**Results for phosphorus-doped crystals: density of states near the Fermi level and substitution energy**

Below are 11 phosphorus-doped crystals. For each, the density of states near the Fermi level and substitution energy were calculated. The calculations used PBEsol in Quantum ESPRESSO.

```
crystal     crystal structure                                                                defect  DOS within 0.4 eV of the Fermi level (states/eV per atom)  substitution energy (eV)
MoSi3C4                  P3m1                                             P-doped, cell of 32 atoms                                                       0.27                     1.221
GeSb2Te4                 R-3m                                             P-doped, cell of 28 atoms                                                       0.46                     0.820
Al3InC3                 P-6m2                                             P-doped, cell of 28 atoms                                                       0.24                    −1.675
Sr2Sc2As2C              P-6m2                                             P-doped, cell of 28 atoms                                                       0.38                    −3.358
TaAgS3                   Cmcm                                             P-doped, cell of 30 atoms                                                       0.15                     1.409
Zr2CN                    R-3m                                             P-doped, cell of 28 atoms                                                       0.26                     2.712
Si3Ge2C                  P3m1  P-doped, +2.25% biaxial strain in the (0001) plane, cell of 24 atoms                                                       0.14                    −2.756
Ti4C3N                   R-3m                                             P-doped, cell of 32 atoms                                                       0.21                     3.424
CuS2                     Pa-3                                             P-doped, cell of 24 atoms                                                       0.48                     0.271
OsO2                 P4_2/mnm                                             P-doped, cell of 24 atoms                                                       0.53                     3.357
Cu4SbAs                  P4mm                                             P-doped, cell of 24 atoms                                                       0.30                     0.060
```

The substitution energy ranges from −3.358 eV for P-doped Sr2Sc2As2C to 3.424 eV for P-doped Ti4C3N. Here the substitution energy does not follow the density of states near the Fermi level in any clear pattern. No charged defects are included. The energies are for atom exchange with the pure elements.